### Outward shift of the neighbours and maximum shift of a host atom of point defects in crystals that contain tellurium: calculated values

Please find below the outward shift of the neighbours and maximum shift of a host atom of 12 point defects in crystals that contain tellurium, which I calculated with Stillinger-Weber in LAMMPS 22 Jul 2025.

| crystal | crystal structure | defect | mean outward shift of neighbours (Å) | max. shift of a host atom (Å) |
|---|---|---|---|---|
| Cd3TeSeS | P3m1 | Te vacancy (site 2 of 2), cell of 35 atoms | -0.137 | 0.185 |
| Cd6Te3Se2S | P3m1 | Se-on-Te antisite (site 3 of 3), cell of 36 atoms | -0.123 | 0.135 |
| Hg4Te3Se | P-43m | Se-on-Te antisite, cell of 32 atoms | -0.122 | 0.122 |
| Zn2TeSe | Pm | Te vacancy (site 1 of 3), cell of 23 atoms | -0.047 | 0.093 |
| CdHgTeS | P3m1 | Cd-on-Te antisite, +0.8% biaxial strain in the (0001) plane, cell of 36 atoms | 0.001 | 0.046 |
| Zn6Te3Se2S | Pm | Se vacancy (site 1 of 2), cell of 23 atoms | 0.023 | 0.104 |
| Zn3TeSeS | P3m1 | Te-on-Se antisite, cell of 24 atoms | 0.115 | 0.149 |
| Cd3HgTe3S | P3m1 | Te-on-S antisite, cell of 32 atoms | 0.165 | 0.193 |
| Zn3Cd3Te4S2 | P3m1 | Te-on-S antisite (next to 4 Cd), cell of 36 atoms | 0.183 | 0.200 |
| Hg4Te3S | Pmm2 | Te-on-S antisite, cell of 32 atoms | 0.202 | 0.217 |
| Zn2TeS | P3m1 | Te-on-Zn antisite (site 6 of 6), cell of 36 atoms | 0.227 | 0.273 |
| ZnHgTeSe | R3m | Hg-on-Se antisite, cell of 28 atoms | 0.244 | 0.256 |

Of the crystals in the table, the Te-on-Zn antisite in Zn2TeS has the largest maximum shift of a host atom, at 0.273 Å, and the Cd-on-Te antisite in CdHgTeS has the smallest maximum shift of a host atom, at 0.046 Å. Crystals with a larger maximum shift of a host atom tend, on the whole, to have a larger outward shift of the neighbours as well. For the Te vacancy in Cd3TeSeS and the Cd-on-Te antisite in CdHgTeS the tendency is reversed. The maximum shift of a host atom is 0.185 Å for the Te vacancy in Cd3TeSeS and 0.046 Å for the Cd-on-Te antisite in CdHgTeS, while the outward shift of the neighbours is -0.137 Å and 0.001 Å, so that the outward shift of the neighbours of the Te vacancy in Cd3TeSeS is smaller despite its larger maximum shift of a host atom.